For 9 crystals of space group P4/mmm, the band gaps were calculated with HSE03, using VASP. The results are collected in the table that follows. Relaxation of the crystal structures preceded these calculations and was carried out with PBE. No calculation was needed for the mean atomic mass, which is fixed by the composition of each crystal.

| crystal | band gap (eV) | mean atomic mass (u) |
|---|---|---|
| HfTiN2 | 0.000 | 63.59 |
| ZrHfN2 | 0.000 | 74.43 |
| TiNbPb2O6 | 0.000 | 65.12 |
| Rb6BiAs | 0.369 | 99.59 |
| YScN2 | 0.814 | 40.47 |
| Ba2ScTaO6 | 2.082 | 59.66 |
| SrSn2PbO6 | 2.407 | 62.82 |
| Ba2ZrTiO6 | 3.395 | 50.97 |
| La2ScAlO6 | 4.063 | 44.58 |

Where the band gap is larger, the mean atomic mass is generally lower. One departure from the rule concerns Rb6BiAs and HfTiN2. Although Rb6BiAs has the larger band gap (0.369 eV, compared with 0.000 eV), its mean atomic mass of 99.59 u is higher than the 63.59 u of HfTiN2. Also at odds with the trend are SrSn2PbO6 and YScN2. The band gap of SrSn2PbO6, 2.407 eV, is larger than that of YScN2, 0.814 eV, whereas the mean atomic mass of SrSn2PbO6, 62.82 u, is higher than the 40.47 u found for YScN2. For the 5 members of the table that contain oxygen, the mean band gap comes to 2.389 eV. The other crystals reach a mean of 0.296 eV.